### Results for crystals of space group P-3m1: basal-plane product of resistivity and mean free path and density

In this table you will find 13 crystals of space group P-3m1. I computed their basal-plane product of resistivity and mean free path and density with PBEsol, running VASP. The mean atomic mass in the table is not a result of the calculations. It follows directly from the formula.

| crystal | basal-plane product of resistivity and mean free path (×10⁻¹⁶ Ω m²) | density (g/cm³) | mean atomic mass (u) |
|---|---|---|---|
| Ga2PbH2 | 26.140 | 7.71 | 69.7 |
| Al3CoRu2 | 8.765 | 7.51 | 57.0 |
| CoIr | 5.916 | 16.68 | 125.6 |
| Hf2NbN3 | 6.136 | 12.32 | 82.0 |
| CuRh | 5.270 | 10.95 | 83.2 |
| PtRu | 4.224 | 17.28 | 148.1 |
| RuMo | 5.298 | 11.35 | 98.5 |
| Al2Ru3Si | 7.899 | 8.34 | 64.2 |
| ScTi2Ru3 | 12.587 | 8.39 | 74.0 |
| Zr2TaC3 | 13.461 | 9.15 | 66.6 |
| ZrNb2C3 | 10.840 | 7.52 | 52.2 |
| Al3FeNi2 | 10.132 | 6.06 | 42.4 |
| In3Rh2 | 9.215 | 9.68 | 110.1 |

If we sort the table by basal-plane product of resistivity and mean free path, PtRu comes at one end with 4.224 ×10⁻¹⁶ Ω m² and Ga2PbH2 at the other with 26.140 ×10⁻¹⁶ Ω m². Where the density is higher, the basal-plane product of resistivity and mean free path is mostly smaller. Compare Zr2TaC3 and Al3CoRu2. The density is 9.15 g/cm³ for Zr2TaC3 and 7.51 g/cm³ for Al3CoRu2, the basal-plane product of resistivity and mean free path 13.461 ×10⁻¹⁶ Ω m² and 8.765 ×10⁻¹⁶ Ω m². Here the crystal with the higher density has the larger basal-plane product of resistivity and mean free path, contrary to the trend.